## Films with (11-20) faces that contain antimony, computed ionisation energy, minimum direct gap and mean nearest-neighbour distance

Calculations with PBE in VASP 6.6.1 gave ionisation energy, minimum direct gap and mean nearest-neighbour distance for 9 films with (11-20) faces that contain antimony. The results are listed below.

| crystal | crystal structure | film | ionisation energy (eV) | minimum direct gap (eV) | mean nearest-neighbour distance (Å) |
|---|---|---|---|---|---|
| Al4Bi2SbP(11-20) | P3m1 | 6.5 Å | 4.72 | 0.341 | 2.5910 |
| AlGaSbAs(11-20) | R3m | 8.5 Å | 4.90 | 0.922 | 2.5285 |
| Al3Ga2Sb4As(11-20) | R3m | 8.7 Å | 4.80 | 1.097 | 2.6167 |
| Al3Ga2Sb5(11-20) | R3m | 8.8 Å | 4.72 | 1.106 | 2.6830 |
| Al4GaSb5(11-20) | R3m | 8.8 Å | 4.79 | 1.168 | 2.6836 |
| Al4Sb2AsP(11-20) | R3m | 8.4 Å | 5.07 | 1.172 | 2.5045 |
| BaCd2Sb2(11-20) | P-3m1 | 4.9 Å | 4.14 | 1.209 | 2.9847 |
| InAlSb2(11-20) | R3m | 4.5 Å | 4.98 | 1.369 | 2.7018 |
| Al3SbAs2(11-20) | P3m1 | 4.2 Å | 5.44 | 1.893 | 2.4608 |

Crystals with a larger mean nearest-neighbour distance mostly have a lower ionisation energy. InAlSb2(11-20) does not follow this. Its mean nearest-neighbour distance is larger than that of Al4Bi2SbP(11-20), 2.7018 Å against 2.5910 Å. Yet its ionisation energy is higher: 4.98 eV against 4.72 eV. The ionisation energy is highest for Al3SbAs2(11-20) (5.44 eV) and lowest for BaCd2Sb2(11-20) (4.14 eV).